# Formation energy, volume per atom and density for crystals that contain tin

Using SIESTA 5.4.2 with LDA, we calculated the formation energy, volume per atom and density of 15 crystals that contain tin, and the results are collected in the table. Unlike the other columns, the mean atomic mass comes directly from the formula, not from calculation.

| crystal | formation energy (eV/atom) | volume per atom (Å³) | density (g/cm³) | mean atomic mass (u) |
|---|---|---|---|---|
| ZnSn3 (P6_3/mmc) | 0.15 | 23.40 | 7.48 | 105.38 |
| Ge7Sn (Amm2) | 0.12 | 25.59 | 5.09 | 78.39 |
| CuAg5Sn6 (P-3m1) | 0.03 | 21.13 | 8.61 | 109.60 |
| CuSn (NiAs type) | 0.02 | 17.71 | 8.54 | 91.13 |
| ZnSnAsP (R3m) | −0.08 | 23.37 | 5.15 | 72.50 |
| Ge3SnTe4 (Cm) | −0.15 | 27.50 | 6.39 | 105.88 |
| Ge2SnSe3 (P4/mmm) | −0.32 | 23.34 | 5.94 | 83.48 |
| SiGe3Sn2N8 (C2) | −0.48 | 11.90 | 5.93 | 42.53 |
| Zn2Sn3S5 (I4/mmm) | −0.55 | 20.69 | 5.19 | 64.72 |
| SnPbPCl (P2/m) | −0.55 | 25.42 | 6.41 | 98.08 |
| WSnS4 (P2_1/m) | −0.63 | 19.33 | 6.17 | 71.80 |
| TaW2SnS8 (Pmm2) | −0.83 | 18.38 | 6.95 | 76.98 |
| Ta3SnS8 (Imm2) | −1.07 | 18.56 | 6.84 | 76.50 |
| ZnSn3O4 (Fmm2) | −1.44 | 16.40 | 6.15 | 60.69 |
| Ti2SnPbO6 (P4/mmm) | −2.72 | 11.74 | 7.32 | 51.76 |

Across the table, volume per atom mostly increases along with mean atomic mass, so a higher mean atomic mass tends to mean a larger volume per atom. For CuAg5Sn6 (mean atomic mass 109.60 u, volume per atom 21.13 Å³) and Ge7Sn (mean atomic mass 78.39 u, volume per atom 25.59 Å³), the tendency fails: the higher mean atomic mass belongs to CuAg5Sn6, yet its volume per atom is smaller.

For Ge7Sn and TaW2SnS8, the mean atomic mass hardly differs (78.39 u against 76.98 u), while the volume per atom does (25.59 Å³ against 18.38 Å³). Among all entries, Ge3SnTe4 shows the largest volume per atom (27.50 Å³) and Ti2SnPbO6 the smallest (11.74 Å³).